Each row of the table is one of 15 crystals that contain oxygen. The columns hold volume per atom and band gap, and these were computed in VASP 6.6.1 with LAK.

| crystal | structure | volume per atom (Å³) | band gap (eV) |
|---|---|---|---|
| Ba3Ca3GaBiO2 | P-4m2 | 28.29 | 0.0 |
| Sr3SnO | Pm-3m | 28.10 | 0.0 |
| Sc3AlO | Pm-3m | 17.24 | 0.0 |
| W2TeO9 | P4/mmm | 13.71 | 0.8 |
| BaWO3 | cubic perovskite | 13.63 | 0.0 |
| La2YAlO6 | Fm-3m | 13.29 | 3.4 |
| Nb2O5 | C2/c | 12.61 | 3.0 |
| Ti2O | CdI2 type | 12.54 | 0.0 |
| La2AlRuO6 | Fm-3m | 11.97 | 0.0 |
| TaIrO4 | P2_1/c | 11.79 | 0.8 |
| TiO2 | I4_1/amd | 11.74 | 2.7 |
| YSc2AlO6 | R3 | 11.49 | 5.1 |
| MnNiO2 | P2/m | 10.26 | 0.7 |
| AlGaO3 | R3c | 9.21 | 4.9 |
| SiO2 | I4_1/amd | 8.58 | 7.4 |

Compare the columns for volume per atom and band gap. Where the volume per atom is larger, the band gap is mostly smaller. Not every pair fits. Compare W2TeO9 (volume per atom 13.71 Å³, band gap 0.8 eV) with La2AlRuO6 (volume per atom 11.97 Å³, band gap 0.0 eV). The volume per atom is larger for W2TeO9, and yet the band gap is larger.

Another exception is La2YAlO6 compared with MnNiO2. La2YAlO6 has the larger volume per atom, 13.29 Å³ against 10.26 Å³. Yet its band gap is larger, 3.4 eV compared with 0.7 eV. Compare Nb2O5 with Ti2O. With a volume per atom of 12.61 Å³ and 12.54 Å³, the two are close. With a band gap of 3.0 eV and 0.0 eV, they are not.